# Calculated elastic constant C11, Poisson's ratio, maximum zone-centre phonon frequency without LO shift and shear modulus of crystals of space group R3m

For 9 crystals of space group R3m, the elastic constant C11, Poisson's ratio, maximum zone-centre phonon frequency without LO shift and shear modulus were computed with PET-MAD-S 1.6 in UPET, and the results appear in the table.

```
crystal      C11 (GPa)  Poisson's ratio  max. phonon at Γ, no LO shift (cm⁻¹)  shear modulus (GPa)
CaSnNCl           89.7             0.29                                   479                 14.6
GeSnPb2           64.0             0.33                                   182                 15.7
Zn2Cd2HgS5        86.4             0.36                                   336                 19.9
Zn5Te3Se2         91.5             0.28                                   226                 26.7
Ga3In2SbAs4       96.1             0.27                                   264                 30.2
Ga7Sb6As          97.0             0.25                                   255                 30.8
Al2GaIn2N5       302.5             0.29                                   800                 83.7
WSiC2            403.4             0.30                                   789                112.6
AlGa4N5          382.0             0.25                                   786                114.8
```

No crystal in the table exceeded the maximum zone-centre phonon frequency without LO shift of Al2GaIn2N5, which came to 800 cm⁻¹, and none fell below the 182 cm⁻¹ of GeSnPb2. Crystals with a higher maximum zone-centre phonon frequency without LO shift mostly had a higher elastic constant C11 as well. The tendency did not hold for CaSnNCl and Ga7Sb6As. Although CaSnNCl had the higher maximum zone-centre phonon frequency without LO shift, 479 cm⁻¹ against 255 cm⁻¹, its elastic constant C11 was lower (89.7 GPa against 97.0 GPa). For the 3 crystals that contain nitrogen, the average maximum zone-centre phonon frequency without LO shift was 688 cm⁻¹. The remaining crystals averaged 342 cm⁻¹.